Table lists 9 crystals of space group I4/mmm that contain zinc with density and volume per atom, calculated with PBE in VASP. Note on mean atomic mass: derived from the formula only.

```
crystal,mean atomic mass (u),density (g/cm³),volume per atom (Å³)
ZnGe2N2,47.73,4.6,17.2
ZnSn2N2,66.16,6.3,17.3
CsZn3,82.26,4.3,32.1
ZnPb2N2,101.56,8.7,19.3
ZnAg2,93.71,9.3,16.7
ZnBe3Te4,75.35,6.1,20.6
Rb3Zn,80.45,2.1,64.8
ZnSe3,75.57,6.0,21.0
ZnBe2Te2O,59.10,4.6,21.4
```

Range of density: from 2.1 g/cm³ for Rb3Zn to 9.3 g/cm³ for ZnAg2. Where the volume per atom is larger, the density is mostly lower.

Counterexample: volume per atom of ZnBe3Te4 is larger than that of ZnGe2N2 (20.6 Å³, 17.2 Å³), yet the density of ZnBe3Te4 is higher (6.1 g/cm³, 4.6 g/cm³). Density of ZnBe3Te4 exceeds that of ZnGe2N2 while its volume per atom is larger. Explanation: heavier atoms, with a mean atomic mass of 75.35 u for ZnBe3Te4 and 47.73 u for ZnGe2N2. Group series ZnGe2N2 4.6 g/cm³, ZnSn2N2 6.3 g/cm³, ZnPb2N2 8.7 g/cm³: density goes up at each step.